### Table of minimum optical phonon frequency, band gap and formation energy for crystals with the half-Heusler structure that contain silicon

LDA calculations in SIESTA give the minimum optical phonon frequency, band gap and formation energy of the 7 crystals with the half-Heusler structure that contain silicon listed here. Mean atomic masses are taken from the formulas, not from the calculations.

```
crystal  min. optical phonon at Γ (cm⁻¹)  band gap (eV)  mean atomic mass (u)  formation energy (eV/atom)
HfPtSi                            189.31            1.4                 133.9                     -1.0649
NiPtSi                            201.72            0.0                  94.0                     -0.1847
VCoSi                             319.62            0.5                  46.0                     -0.6486
VRuSi                             207.46            0.0                  60.0                     -0.2300
HfNiSi                            254.09            0.8                  88.4                     -0.8929
NbNiSi                            271.69            0.0                  59.9                     -0.4412
TaNiSi                            247.92            0.0                  89.2                     -0.4020
```

At 319.62 cm⁻¹, the minimum optical phonon frequency of VCoSi is the highest in the table. At 189.31 cm⁻¹, that of HfPtSi is the lowest. The mean atomic mass mostly falls as the minimum optical phonon frequency rises: a higher minimum optical phonon frequency tends to mean a lower mean atomic mass. Exceptions exist. For HfNiSi, the minimum optical phonon frequency is 254.09 cm⁻¹ and the mean atomic mass 88.4 u, for VRuSi they are 207.46 cm⁻¹ and 60.0 u, so the minimum optical phonon frequency of HfNiSi is higher while its mean atomic mass is higher.